### Work function and density of states near the Fermi level of films with (110) faces

VASP calculations with PBEsol provided the work function and density of states near the Fermi level of the 10 films with (110) faces in the table. These calculations used structures relaxed in advance with PBE.

```
crystal       crystal structure                    film  work function (eV)  DOS within 0.2 eV of the Fermi level (states/eV per atom)
ZrN(110)              rock salt                   8.1 Å                2.95                                                       0.53
Na2CdPb(110)              F-43m                   8.0 Å                3.07                                                       0.47
LaPtGe(110)              I4_1md                   7.6 Å                3.61                                                       0.74
TiAl(110)                P4/mmm                  16.0 Å                4.10                                                       1.01
MoGe2(110)               I4/mmm                  11.8 Å                4.36                                                       0.69
Nb(110)                       –  9 Å, Nb at the surface                4.62                                                       1.35
Ta(110)                     bcc                   4.7 Å                4.68                                                       1.58
Ta2W2Mo(110)               I4mm                   9.1 Å                4.76                                                       0.76
LiScBC2(110)                  –  9 Å, Li at the surface                4.81                                                       0.37
CoNiSi4(110)           I4_1/amd                   7.6 Å                5.04                                                       0.40
```

Ta(110) has the highest density of states near the Fermi level in the table, 1.58 states/eV per atom. The lowest value, 0.37 states/eV per atom, belongs to LiScBC2(110). For these crystals, the density of states near the Fermi level and the work function appear unrelated.